The band gap, ionisation energy and electron affinity shown for the following 7 sheets that contain tellurium were obtained by calculation, with PBEsol as the method and GPAW 26.7.0 as the code.

| crystal | band gap (eV) | ionisation energy (eV) | electron affinity (eV) |
|---|---|---|---|
| Sb2As2Te5S | 0.37 | 4.6 | 4.3 |
| Al3GaTe4 | 1.38 | 4.9 | 3.5 |
| W3Te4S2 | 1.32 | 4.9 | 3.6 |
| PtSnTeSeS2 | 0.30 | 5.0 | 4.7 |
| BiSb3Te4SeS | 0.64 | 5.0 | 4.4 |
| ScSb3Te3Se3 | 0.67 | 5.2 | 4.5 |
| GeSn3TeSe4S3 | 0.31 | 5.8 | 5.5 |

In most cases, a crystal whose electron affinity is larger has a smaller band gap. For ScSb3Te3Se3 and Sb2As2Te5S, the relation is reversed. The electron affinity of ScSb3Te3Se3 is larger (4.5 eV against 4.3 eV), but its band gap is larger (0.67 eV against 0.37 eV). The band gap ranges from 0.30 eV for PtSnTeSeS2 to 1.38 eV for Al3GaTe4.